The table lists the formation energy and band gap of 11 crystals that contain arsenic, all calculated with rSCAN in GPAW.

```
crystal,formation energy (eV/atom),band gap (eV)
Li6AsClO5 (F-43m),-2.0072,4.6
Al2AsP (Cm),-0.7068,1.8
Al4AsP3 (I-42m),-0.7403,1.7
Ga4As3P (Amm2),-0.4693,1.2
AgAsO3 (R3m),-0.5801,0.9
Mg3AsP (Cmme),-0.6310,0.8
Mg2Cu2AsP (P-6m2),-0.3983,0.0
SrRhAs (P6_3/mmc),-0.9058,0.0
Ba2Cu2AsP (P-6m2),-0.8561,0.0
TaNbAs2 (Imm2),-0.7348,0.0
Cd2Cu2AsP (P-6m2),0.0290,0.0
```

Of all entries, Cd2Cu2AsP has the highest formation energy, 0.0290 eV/atom, and Li6AsClO5 the lowest, −2.0072 eV/atom. We find no clear link between the band gap and the formation energy for this set of crystals. These results say nothing about whether every crystal here can be made. Some of them exist only on paper.